Table of lattice parameter a, bulk modulus, formation energy and Young's modulus for crystals of space group P2/m that contain arsenic

The lattice parameter a, bulk modulus, formation energy and Young's modulus in this table rest on calculations with MACE-MPA-0 in MACE and cover 7 crystals of space group P2/m that contain arsenic.

```
crystal        a (Å)  bulk modulus (GPa)  formation energy (eV/atom)  Young's modulus (GPa)
NbMoAs4       7.7513               152.6                     -0.4093                    214
TaMoAs4       7.7669               149.7                     -0.3631                    216
TaNbAs4       7.8202               143.1                     -0.5097                    201
BaSrAs4O12    4.9744               104.1                     -1.9231                    134
Y2Sc2AlInAs6  6.8954                76.5                     -0.8749                     86
RbYMg4As4     7.2979                48.9                     -0.7492                     76
RbLaMg4As4    7.5022                48.4                     -0.8028                     73
```

Crystals with a larger lattice parameter a tend to have a higher formation energy as well, though not in every case. Against the trend, the formation energy of TaNbAs4 is lower than that of NbMoAs4, -0.5097 eV/atom against -0.4093 eV/atom, although its lattice parameter a is larger, 7.8202 Å against 7.7513 Å. No crystal here exceeds TaNbAs4 in lattice parameter a (7.8202 Å), and none falls below BaSrAs4O12 (4.9744 Å).